Calculations with WC in SIESTA gave the band gaps shown here for 7 crystals that contain selenium. The calculations used structures previously relaxed with LDA. The mean atomic mass is not a calculated result. It follows from the chemical formula.

```
crystal      structure  band gap (eV)  mean atomic mass (u)
V2CoSe2S2           Cm           0.00                    55
Zn3SeS2             Cc           2.23                    57
CrPdSeO             Cm           0.00                    63
Zn3Cd2Se2S3        R3m           1.37                    68
CoCu2SnSe4        Fmm2           0.00                    78
Y2CdSe4         spinel           0.50                    87
CsHgSbSe3       Cmc2_1           0.92                   115
```

For the 3 entries that contain sulfur, the mean band gap is 1.20 eV, compared with 0.35 eV for all other entries. In this set, the mean atomic mass shows no clear dependence on the band gap. Calculations of this kind do not show whether all of these crystals can be made. Some exist only on paper.